Net spin moment per atom and basal-plane Drude plasma energy of crystals of space group P3m1 that contain nickel

PBE calculations in VASP 6.6.1 give the net spin moment per atom and basal-plane Drude plasma energy of the 15 crystals of space group P3m1 that contain nickel listed here.

| crystal | net moment per atom (μB) | basal-plane Drude plasma energy (eV) |
|---|---|---|
| Fe2CoNi | 1.83 | 5.4 |
| Fe2NiPt | 1.61 | 6.4 |
| FeNi | 1.60 | 5.8 |
| FeCo2Ni | 1.58 | 5.8 |
| FeNiPt | 1.24 | 7.0 |
| Co2NiRh | 1.20 | 6.2 |
| FeNi2Rh | 1.15 | 5.6 |
| FeNi2Pt | 1.09 | 6.1 |
| CoNiRu | 0.69 | 6.8 |
| NiPt2Rh | 0.52 | 6.9 |
| CoNiRu2 | 0.51 | 5.8 |
| AlCoNi | 0.46 | 4.5 |
| NiAg2Pt | 0.21 | 5.9 |
| CoNiGe | 0.16 | 4.4 |
| NiCu2Pt | 0.13 | 6.0 |

No clear link between net spin moment per atom and basal-plane Drude plasma energy appears in these data. The basal-plane Drude plasma energy ranges from 4.4 eV for CoNiGe to 7.0 eV for FeNiPt.